Here we look at 11 sheets that contain molybdenum. Their mean nearest-neighbour distance and layer spacing were calculated with PET-OMAD-S+D3(BJ), using UPET, and are given in the table.

| crystal | form | mean nearest-neighbour distance (Å) | layer spacing (Å) |
|---|---|---|---|
| Mo3Se2S4 | 2 layers | 2.4062 | 5.95 |
| ZrMoTeO8 | 2 layers | 1.8276 | 6.24 |
| WMoSe2S2 | 2 layers | 2.4227 | 6.00 |
| Mo3SeS5 | 2 layers | 2.3918 | 5.88 |
| MoSeS | parallel, Se over Mo | 2.4234 | 5.98 |
| CdMoTeO6 | 2 layers | 1.8855 | 8.85 |
| MoSe2 | 4 layers | 2.5018 | 6.20 |
| WMo2S6 | 3 layers | 2.3819 | 5.82 |
| WMoO4 | 2 layers | 2.0134 | 5.05 |
| MoS2 | 2 layers | 2.3805 | 5.85 |
| MoTeSe | 5 layers | 2.5726 | 6.40 |

The mean nearest-neighbour distance and the layer spacing do not seem to be connected in any clear way here. The mean nearest-neighbour distance ranges from 1.8276 Å for ZrMoTeO8 up to 2.5726 Å for MoTeSe.